### Table of electron affinity and band gap for films that contain titanium

For 10 films that contain titanium, the electron affinity and band gap were calculated with LDA using VASP 6.6.1, and the results are collected below.

| crystal | crystal structure | film | electron affinity (eV) | band gap (eV) |
|---|---|---|---|---|
| Ti2Ni2SiGe(100) | Pmn2_1 | 3.6 Å | 4.60 | 0.147 |
| TiSiO4(010) | Cmmm | 6.2 Å | 6.68 | 1.370 |
| Hf3Ti2O10(100) | – | 9 Å, Ti at the surface | 4.60 | 1.519 |
| ZrTi3O8(100) | Cmmm | 9.7 Å | 6.10 | 1.526 |
| TiO2(110) | – | 13 Å, O at the surface | 5.69 | 2.023 |
| TiZnMoO6(010) | Cm | 7.3 Å | 4.54 | 2.537 |
| Sr2TiSnO6(100) | I4/m | 11.1 Å | 3.92 | 2.692 |
| MgTi2O5(001) | Cmcm | 4.9 Å | 3.52 | 2.695 |
| Sr2HfTiO6(100) | I4/m | 8.3 Å | 3.49 | 2.992 |
| Sc2TiSiO7(010) | Cm | 8.6 Å | 2.82 | 3.865 |

The largest electron affinity in the table belongs to TiSiO4(010) (6.68 eV), the smallest electron affinity to Sc2TiSiO7(010) (2.82 eV). The electron affinity is usually smaller where the band gap is larger. Exceptions exist. One is ZrTi3O8(100), whose band gap of 1.526 eV is larger than the 0.147 eV of Ti2Ni2SiGe(100), while its electron affinity of 6.10 eV is larger than the 4.60 eV of Ti2Ni2SiGe(100).